**Crystals that contain chlorine: band gap, electronic permittivity and mean nearest-neighbour distance**

Listed below are band gap, electronic permittivity and mean nearest-neighbour distance of 8 crystals that contain chlorine. Every value was calculated with PBEsol using VASP.

```
crystal      structure  band gap (eV)  electronic relative permittivity  mean nearest-neighbour distance (Å)
Cs2LaAgCl6       Fm-3m            3.6                               3.3                                 2.91
Ba2BrClF2         P4mm            4.9                               3.2                                 2.85
LiCl         CsCl type            4.4                               3.2                                 2.79
Cs2SnBr3Cl3       Fmm2            1.6                               3.3                                 2.79
YCl3            P6_3/m            4.0                               4.0                                 2.75
Cu3BrCl2        I4/mmm            0.3                               7.7                                 2.45
LiAgCl2            R3m            2.2                               3.2                                 2.40
CsClO4        P4_2/nmc            5.7                               2.2                                 1.76
```

- The band gap and the electronic permittivity tend to move in opposite directions: a crystal whose band gap is larger usually has a lower electronic permittivity.
- YCl3 runs against this: its band gap is larger than that of LiAgCl2 (4.0 eV against 2.2 eV), yet its electronic permittivity, 4.0, is higher than the 3.2 of LiAgCl2.
- With 7.7, Cu3BrCl2 has the highest electronic permittivity in the table, while CsClO4 has the lowest, 2.2.
- For the 3 crystals that contain bromine, the mean electronic permittivity comes to 4.7. The other crystals give a mean of 3.2.